# Point defects in crystals that contain titanium compared by change in volume per atom, density of states near the Fermi level and distance to the site's neighbours

Here are 9 point defects in crystals that contain titanium, each with its change in volume per atom, density of states near the Fermi level and distance to the site's neighbours. None of these numbers is measured. They come from PBEsol calculations that I ran in VASP.

```
crystal      crystal structure                                           defect  change in volume (%)  DOS within 0.4 eV of the Fermi level (states/eV per atom)  mean distance to neighbours (Å)
Ti                         hcp                                         4.17% Hf                  1.22                                                       1.19                            2.914
Ti2Pd3Si2                  R3m                                           25% Ge                  0.80                                                       0.46                            2.825
HfTi2CN2                  Immm  25% Bi, −0.8% biaxial strain in the (100) plane                  6.77                                                       0.33                            2.350
TiTaW2                    Pmmm                       Sc-doped, cell of 32 atoms                  0.41                                                       1.07                            2.786
Ti2Ta3Nb2C7                R3m                                          4.76% B                  0.43                                                       0.31                            2.233
HfTi3N4                   Cmmm                                          12.5% O                  0.65                                                       0.37                            2.247
Na2Ti2Sb2O              I4/mmm                                           25% Mg                 -3.16                                                       0.51                            2.945
Ti3MoSi4                    Pm                                         6.25% Sn                  2.33                                                       0.61                            2.686
Ti5Ga3                P6_3/mcm                                         16.7% Zn                 -0.26                                                       1.07                            2.759
```

If I sort the table by density of states near the Fermi level, Ti with 4.17% Hf comes out on top at 1.19 states/eV per atom and Ti2Ta3Nb2C7 with 4.76% B at the bottom at 0.31 states/eV per atom. The density of states near the Fermi level and the distance to the site's neighbours largely move in step: the higher the one, the larger the other, as a rule. The rule does not hold for Sc-doped TiTaW2 compared with Na2Ti2Sb2O with 25% Mg. Its density of states near the Fermi level is higher (1.07 states/eV per atom versus 0.51 states/eV per atom), but its distance to the site's neighbours is smaller (2.786 Å versus 2.945 Å). Ti3MoSi4 with 6.25% Sn and Ti2Pd3Si2 with 25% Ge also go against the trend. With 0.61 states/eV per atom, the density of states near the Fermi level of Ti3MoSi4 with 6.25% Sn is higher than the 0.46 states/eV per atom of Ti2Pd3Si2 with 25% Ge, but its distance to the site's neighbours is smaller, at 2.686 Å compared with 2.825 Å.